## Formation energy and mean nearest-neighbour distance of crystals that contain tin

We ran PBEsol calculations in VASP 6.6.1 for 12 crystals that contain tin. The table shows the resulting formation energy and mean nearest-neighbour distance. The column with mean atomic mass is not a result of the calculations. It follows directly from the formula.

```
crystal       structure  mean atomic mass (u)  formation energy (eV/atom)  mean nearest-neighbour distance (Å)
Sn2Pb2TeSe2S       Pmmm                121.18                       -0.43                               2.9814
VSn2             P6_422                 96.12                        0.06                               2.8517
SnBiSbS4          I-4m2                 82.53                       -0.28                               2.7523
Co3Cu2AgSn2        Pmm2                 81.15                        0.10                               2.5558
Ni3Cu3Sn2         P-6m2                 75.52                       -0.13                               2.5615
V2GeSn             Pmmm                 73.31                        0.07                               2.6288
ZnCu2SnSe2S2        P-4                 66.66                       -0.42                               2.3401
ZnCu2SnSeS3          C2                 60.79                       -0.45                               2.3131
ZnCu3SiSn3P8         C2                 55.50                       -0.07                               2.2998
SnSbPS6              R3                 51.53                       -0.16                               2.3319
Al8Sn3C3           C2/m                 43.43                        0.22                               2.1513
Si18GeSn             Cm                 34.84                        0.04                               2.3604
```

Compare the mean atomic mass and mean nearest-neighbour distance columns. Mostly, where the mean atomic mass is higher, the mean nearest-neighbour distance is larger too. The trend is not strict. For ZnCu2SnSeS3 the mean atomic mass is 60.79 u, for Si18GeSn it is 34.84 u. So ZnCu2SnSeS3 has the higher mean atomic mass. But the mean nearest-neighbour distance of ZnCu2SnSeS3 (2.3131 Å) is smaller than that of Si18GeSn (2.3604 Å). There is a further exception. Co3Cu2AgSn2 has a higher mean atomic mass than V2GeSn, 81.15 u against 73.31 u. Its mean nearest-neighbour distance, however, is smaller. The values are 2.5558 Å for Co3Cu2AgSn2 and 2.6288 Å for V2GeSn. The mean nearest-neighbour distance is largest for Sn2Pb2TeSe2S (2.9814 Å) and smallest for Al8Sn3C3 (2.1513 Å).

Some of these crystals are known only on paper. These calculations do not tell us which ones can be made.